**Minimum direct gap and electron affinity of films that contain lead**

Calculated with rev-vdW-DF2 in VASP 6.6.1, the minimum direct gap and electron affinity of 13 films that contain lead are summarized in the following table.

```
crystal                            film  minimum direct gap (eV)  electron affinity (eV)
Pb2Cl3F(001)      9 Å, F at the surface                    3.877                   2.781
PbSnS2(110)      8 Å, Sn at the surface                    1.271                   4.034
MgSn2PbS4(110)  12 Å, Mg at the surface                    1.141                   3.386
PbS(110)         8 Å, Pb at the surface                    1.362                   3.563
GePbTe2(100)    12 Å, Pb at the surface                    0.493                   3.676
PbCl2(001)       9 Å, Cl at the surface                    3.676                   3.587
SnPb2Se3(110)   13 Å, Sn at the surface                    0.805                   4.397
Pb2BrCl3(001)    9 Å, Br at the surface                    3.407                   3.673
PbSe(110)       13 Å, Pb at the surface                    0.850                   4.067
ZnPbS2(110)      8 Å, Zn at the surface                    0.831                   5.292
CdPb2Se3(110)   13 Å, Cd at the surface                    0.483                   5.099
GePbS2(110)      8 Å, Ge at the surface                    0.873                   4.709
GePb2Se3(110)   13 Å, Ge at the surface                    0.502                   4.935
```

A larger electron affinity mostly goes together with a smaller minimum direct gap. One departure from this trend involves GePbS2(110) and GePbTe2(100): although the electron affinity of GePbS2(110) is larger (4.709 eV versus 3.676 eV), its minimum direct gap, 0.873 eV, is larger than that of GePbTe2(100), 0.493 eV. A further exception is Pb2BrCl3(001) compared with MgSn2PbS4(110): its electron affinity is larger (3.673 eV against 3.386 eV), yet its minimum direct gap is larger (3.407 eV against 1.141 eV).